Here we compare 12 point defects in crystals that contain iron by their maximum atomic spin moment and change in volume per atom. All values come from calculations with PBEsol in GPAW.

```
crystal      crystal structure                                             defect  max. spin moment of an atom (μB)  change in volume (%)
LaFe4Sb12                 Im-3                                             25% Co                             0.000                  −0.4
VFe2Sn                 Heusler                                             25% Sb                             0.735                   0.2
Ga3Fe                 P4_2/mnm                                           12.5% Mn                             0.789                   0.4
FeGe                    P6/mmm                                           16.7% Si                             1.348                  −1.2
ZrFe2              cubic Laves                                             25% Ta                             1.694                  −2.1
Fe3N                    P6_322                          S-doped, cell of 24 atoms                             2.029                   4.2
Fe                        R-3m  11.1% Co, +4.5% biaxial strain in the (111) plane                             2.415                   0.6
NbFeCo3Cu3               P-4m2                                           16.7% Zn                             2.717                   2.3
FePd                      R-3m                                             25% Ni                             2.776                  −4.3
Fe5Co2NiPt2             P4/mmm                                             20% Ag                             2.788                   4.1
FeCoNiPd                  Pmmm                                             25% Ag                             2.865                   2.9
Fe3Ni5Pt4                 Pmmm                                             25% Zn                             2.980                  −1.7
```

The maximum atomic spin moment ranges from 0.000 μB for LaFe4Sb12 with 25% Co to 2.980 μB for Fe3Ni5Pt4 with 25% Zn. The maximum atomic spin moment does not follow the change in volume per atom in any clear way here. Splitting the table, we find a mean maximum atomic spin moment of 2.878 μB for the 3 crystals that contain nickel and of 1.611 μB for all others.